We calculate the transverse speed of sound, longitudinal speed of sound, elastic constant C44 and formation energy of 19 crystals of space group P4/mmm that contain oxygen with r2SCAN, using VASP, and collect the results in the table below.

| crystal | transverse speed of sound (km/s) | longitudinal speed of sound (km/s) | C44 (GPa) | formation energy (eV/atom) |
|---|---|---|---|---|
| CaTaNO2 | 4.30 | 7.50 | 106.48 | -2.5593 |
| Ba2ZrTiO6 | 4.22 | 7.20 | 107.10 | -3.5430 |
| BaSrZr2O6 | 4.14 | 7.19 | 82.77 | -3.6249 |
| Ca6SiGeO2 | 4.33 | 6.86 | 54.22 | -1.6939 |
| SrCaO2 | 4.03 | 6.80 | 64.42 | -3.0770 |
| Ba2TaAlO6 | 3.97 | 6.66 | 132.97 | -3.2863 |
| MgCdO2 | 3.55 | 6.53 | 79.77 | -1.9855 |
| BaZr2PbO6 | 3.58 | 6.39 | 75.83 | -3.1814 |
| CaCdO2 | 3.50 | 6.27 | 65.74 | -2.2705 |
| ZrTiPb2O6 | 3.40 | 6.15 | 83.56 | -2.6211 |
| Ba2ZrPbO6 | 3.48 | 6.06 | 76.17 | -2.7966 |
| Ba2InSbO6 | 3.50 | 6.03 | 76.82 | -2.3933 |
| BaTaPO2 | 3.43 | 5.93 | 63.51 | -2.1616 |
| TaPbNO2 | 3.32 | 5.90 | 106.11 | -1.7636 |
| SrCdO2 | 3.09 | 5.53 | 56.05 | -2.0909 |
| BaSbPO2 | 3.17 | 5.41 | 41.06 | -1.2103 |
| SrAgO2 | 2.90 | 5.28 | 27.84 | -1.7021 |
| Sr6SiGeO2 | 3.14 | 5.04 | 39.97 | -1.5413 |
| Ba6SiGeO2 | 2.33 | 3.95 | 25.97 | -1.4405 |

Ba2TaAlO6 has the highest elastic constant C44 in the table, 132.97 GPa, and Ba6SiGeO2 has the lowest, 25.97 GPa. As the elastic constant C44 rises, the formation energy tends to fall.

The tendency breaks for TaPbNO2 and SrCaO2. With 106.11 GPa against 64.42 GPa, the elastic constant C44 of TaPbNO2 is higher, yet its formation energy (-1.7636 eV/atom) is higher than that of SrCaO2 (-3.0770 eV/atom). Down one group, the elastic constant C44 falls steadily: MgCdO2 79.77 GPa, CaCdO2 65.74 GPa, SrCdO2 56.05 GPa. Split the table into the 4 crystals that contain tantalum and the rest. The mean elastic constant C44 is 102.27 GPa in the first group and 63.82 GPa in the second.

These calculations do not tell us whether all of these crystals can be made. Some of them exist only on paper.